The table lists band gap and surface energy for 10 films that contain sodium. All values were calculated with r2SCAN in VASP 6.6.1.

<table>
<tr><th>crystal</th><th>crystal structure</th><th>film</th><th>band gap (eV)</th><th>surface energy (J/m²)</th></tr>
<tr><td>NaCl(001)</td><td>rock salt</td><td>11.2 Å</td><td>5.949</td><td>0.2</td></tr>
<tr><td>Na2PtH6(111)</td><td>Fm-3m</td><td>12.5 Å</td><td>4.181</td><td>0.2</td></tr>
<tr><td>NaIO4(001)</td><td>I4_1/a</td><td>5.7 Å</td><td>3.143</td><td>0.2</td></tr>
<tr><td>Na2TeO3(100)</td><td>Pma2</td><td>10.6 Å</td><td>3.065</td><td>0.4</td></tr>
<tr><td>Na3In2CoO6(010)</td><td>C2/m</td><td>14.1 Å</td><td>1.181</td><td>1.5</td></tr>
<tr><td>NaTaN2(11-20)</td><td>R-3m</td><td>7.8 Å</td><td>1.144</td><td>1.9</td></tr>
<tr><td>NaCrSe2(11-20)</td><td>R-3m</td><td>3.7 Å</td><td>0.000</td><td>0.6</td></tr>
<tr><td>NaAlSi(100)</td><td>P4/nmm</td><td>6.2 Å</td><td>0.000</td><td>0.8</td></tr>
<tr><td>NaGa4(100)</td><td>I4/mmm</td><td>4.2 Å</td><td>0.000</td><td>0.7</td></tr>
<tr><td>NaCO2(001)</td><td>P2_1/c</td><td>15.6 Å</td><td>0.000</td><td>1.9</td></tr>
</table>

Sorting by band gap gives a rough picture of the surface energy. Crystals with a larger band gap mostly have a lower surface energy. Compare Na3In2CoO6(010) with NaCrSe2(11-20). The band gap is 1.181 eV for Na3In2CoO6(010) and 0.000 eV for NaCrSe2(11-20), so it is larger for Na3In2CoO6(010). The surface energy is 1.5 J/m² for Na3In2CoO6(010) and 0.6 J/m² for NaCrSe2(11-20), which is higher for Na3In2CoO6(010).